Table: longitudinal speed of sound, bulk modulus and mean nearest-neighbour distance of crystals of space group P3m1

Runs in the unnamed plane-wave code with r2SCAN+rVV10 gave the longitudinal speed of sound, bulk modulus and mean nearest-neighbour distance of the 14 crystals of space group P3m1 listed in the table.

```
crystal	longitudinal speed of sound (km/s)	bulk modulus (GPa)	mean nearest-neighbour distance (Å)
Zn2TeSe	4.1	58.31	2.4937
CdSn2Se2S	3.9	60.25	2.8676
YScInN3	7.4	190.25	2.3134
Al3As2P	6.6	82.02	2.4085
In3As2P	4.4	63.69	2.5896
GaAlN2	8.8	207.23	1.9028
AlGa5N6	7.9	202.91	1.9264
In2SbP	4.1	54.73	2.6241
Al3NiPt	6.0	157.16	2.4678
YAlInN3	7.2	199.25	2.2362
GeSn2Se2S	3.5	38.10	2.7476
Sn3TeSeS	3.2	38.64	2.9193
Pb3TeSeS	3.4	52.46	3.0584
ZnHgSeS	3.7	64.07	2.4096
```

GaAlN2 came out with the highest longitudinal speed of sound (8.8 km/s), while Sn3TeSeS had the lowest longitudinal speed of sound (3.2 km/s). The table showed a tendency for the longitudinal speed of sound to be higher in crystals whose bulk modulus was higher. ZnHgSeS and Zn2TeSe were one exception. Although ZnHgSeS had the higher bulk modulus (64.07 GPa, against 58.31 GPa for Zn2TeSe), its longitudinal speed of sound of 3.7 km/s was lower than the 4.1 km/s of Zn2TeSe.